# The band gaps of crystals that contain iodine

GPAW was used with PBE+D3(BJ) to calculate the band gaps of 18 crystals that contain iodine. The table gives the results. The column of mean atomic mass is not output of the calculations. It is taken from the formula.

| crystal | band gap (eV) | mean atomic mass (u) |
|---|---|---|
| BiI (CsCl type) | 0.000 | 167.9 |
| YI3 (C2/m) | 2.499 | 117.4 |
| ZrTiI8 (C2) | 1.015 | 115.4 |
| MoAsI (R3m) | 0.000 | 99.3 |
| CuHgI4 (P-4m2) | 0.000 | 128.6 |
| AuIO4 (I-42m) | 0.000 | 64.6 |
| NbBiP2I2 (P2/m) | 0.000 | 102.9 |
| Ag4I3Cl (P3m1) | 1.092 | 106.0 |
| Mg2PbI6 (R3m) | 2.442 | 113.0 |
| BiTeI (P3m1) | 1.121 | 154.5 |
| ScAgI4 (P2/m) | 0.820 | 110.1 |
| PbI2 (P6_3mc) | 2.170 | 153.7 |
| Hg2PI (R3m) | 0.000 | 139.8 |
| SbI3Cl8 (P-1) | 0.909 | 65.5 |
| KI3 (I4/mmm) | 0.000 | 104.9 |
| InAgI2Br2 (P2/m) | 0.787 | 106.0 |
| SbI3Cl3F5 (P1) | 1.424 | 58.7 |
| AgI (zinc blende) | 1.338 | 117.4 |

The band gap and the mean atomic mass are not clearly related here.